Band gap, electron affinity and ionisation energy in a set of films that contain aluminium

We consider 14 films that contain aluminium. Their band gap, electron affinity and ionisation energy were calculated with GPAW at the HSE06@PBE level and are listed below. The crystal structures had been relaxed with PBEsol before these calculations.

| crystal | crystal structure | film | band gap (eV) | electron affinity (eV) | ionisation energy (eV) |
|---|---|---|---|---|---|
| AlP(110) | zinc blende | 5.8 Å | 1.068 | 4.985 | 6.05 |
| AlGa2In3As3P3(010) | Cm | 6.1 Å | 1.004 | 4.575 | 5.58 |
| GaAlSb2(11-20) | P3m1 | 6.5 Å | 0.907 | 4.362 | 5.27 |
| InAlN2(11-20) | R3m | 8.2 Å | 1.883 | 4.085 | 5.97 |
| AlInAs2(11-20) | R3m | 10.4 Å | 1.405 | 4.036 | 5.44 |
| GaAlAs2(11-20) | R3m | 12.0 Å | 1.552 | 3.944 | 5.50 |
| Al2SbP(11-20) | P3m1 | 12.3 Å | 1.395 | 3.711 | 5.11 |
| AlSb(11-20) | wurtzite | 13.1 Å | 1.575 | 3.616 | 5.19 |
| AlGa2P3(100) | Imm2 | 3.9 Å | 2.789 | 3.434 | 6.22 |
| AlAs(11-20) | wurtzite | 4.0 Å | 2.753 | 3.404 | 6.16 |
| AlBN2(010) | Cm | 4.0 Å | 2.470 | 3.211 | 5.68 |
| AlN(11-20) | wurtzite | 6.2 Å | 4.088 | 2.678 | 6.77 |
| Al5InO9(0001) | – | 13 Å, In at the surface | 3.614 | 2.139 | 5.75 |
| Al2O3(0001) | – | 13 Å, Al at the surface | 6.582 | 1.330 | 7.91 |

AlP(110) shows the largest electron affinity in the table (4.985 eV), while the smallest belongs to Al2O3(0001) (1.330 eV). On the whole, the crystals with the larger electron affinity are those with the smaller band gap. An exception is InAlN2(11-20). Its electron affinity of 4.085 eV exceeds the 3.711 eV of Al2SbP(11-20), but its band gap, 1.883 eV, is larger than that of Al2SbP(11-20), 1.395 eV. Of the crystals in the table, 4 contain phosphorus. Their mean electron affinity is 4.176 eV, and that of the others 3.280 eV.